**Density, Young's modulus and transverse speed of sound, computed for crystals that contain cadmium**

So what's in the table: 16 crystals that contain cadmium, with density, Young's modulus and transverse speed of sound for each, worked out using SevenNet-0 in SevenNet 0.13.0.

<table>
<tr><th>crystal</th><th>structure</th><th>density (g/cm³)</th><th>Young's modulus (GPa)</th><th>transverse speed of sound (km/s)</th></tr>
<tr><td>Cd2SeS</td><td>R-3m</td><td>6.3</td><td>62</td><td>1.92</td></tr>
<tr><td>Mg6CdSn</td><td>P4/mmm</td><td>3.5</td><td>19</td><td>1.40</td></tr>
<tr><td>ZnCd3TeSe3</td><td>R3m</td><td>5.4</td><td>37</td><td>1.60</td></tr>
<tr><td>Sc2CdO4</td><td>spinel</td><td>4.7</td><td>136</td><td>3.30</td></tr>
<tr><td>Cd2Pb3Se5</td><td>C2/m</td><td>7.5</td><td>55</td><td>1.67</td></tr>
<tr><td>CdPd</td><td>P4/mmm</td><td>10.3</td><td>55</td><td>1.37</td></tr>
<tr><td>Rb2CdHgF6</td><td>Fm-3m</td><td>5.2</td><td>44</td><td>1.78</td></tr>
<tr><td>CdS</td><td>wurtzite</td><td>4.6</td><td>37</td><td>1.72</td></tr>
<tr><td>Mg2ZnCdO4</td><td>R-3m</td><td>5.6</td><td>155</td><td>3.23</td></tr>
<tr><td>ZnCd3Te4</td><td>P-43m</td><td>5.5</td><td>29</td><td>1.39</td></tr>
<tr><td>Cd3HgSe2S2</td><td>P3m1</td><td>5.6</td><td>37</td><td>1.55</td></tr>
<tr><td>Cd4HgO5</td><td>I4/m</td><td>8.7</td><td>101</td><td>2.06</td></tr>
<tr><td>La2CdS4</td><td>spinel</td><td>4.2</td><td>48</td><td>2.08</td></tr>
<tr><td>GaCdCuS3</td><td>Cm</td><td>4.4</td><td>59</td><td>2.23</td></tr>
<tr><td>ScInCdO4</td><td>R3m</td><td>5.6</td><td>94</td><td>2.46</td></tr>
<tr><td>ZnCd3O4</td><td>P-43m</td><td>6.1</td><td>65</td><td>1.95</td></tr>
</table>

The range of Young's modulus runs from 19 GPa for Mg6CdSn up to 155 GPa for Mg2ZnCdO4. Roughly speaking, crystals with a higher transverse speed of sound tend to have a higher Young's modulus too.

CdS and CdPd don't follow the trend. The transverse speed of sound of CdS is 1.72 km/s, that of CdPd 1.37 km/s, yet CdS has the lower Young's modulus: 37 GPa against 55 GPa. The 5 crystals that contain oxygen have a mean Young's modulus of 110 GPa, the rest 44 GPa.